**Computed volume per atom and Poisson's ratio, crystals of space group Cmm2**

The table below gives calculated volume per atom and Poisson's ratio for 15 crystals of space group Cmm2, obtained with PBEsol as implemented in VASP.

```
crystal,volume per atom (Å³),Poisson's ratio
Li3TaTe2Se2,32.08,0.29
Al3GaSb2As2,25.90,0.27
ZnIn2Se2S2,24.97,0.28
Mg3HgSe2S2,24.93,0.36
Al2Ga2SbAs3,24.28,0.26
Zn3PbSe2S2,23.16,0.37
Zn3SnSe2S2,22.59,0.34
Zn3CdSe2S2,22.10,0.33
MgZn3Se2S2,21.61,0.33
Si5Sn2C,20.19,0.29
TaNbW2,16.53,0.34
TaWMo2Si8,13.58,0.19
Hf2GeSnO8,11.58,0.29
HfGe2SnO8,10.84,0.28
SiGeSn2O8,10.33,0.27
```

The highest Poisson's ratio in the table belongs to Zn3PbSe2S2 (0.37), and the lowest to TaWMo2Si8 (0.19). No consistent link between volume per atom and Poisson's ratio is apparent in these data. Averaged over the 3 entries that contain silicon, the Poisson's ratio is 0.25, compared with 0.31 for the rest.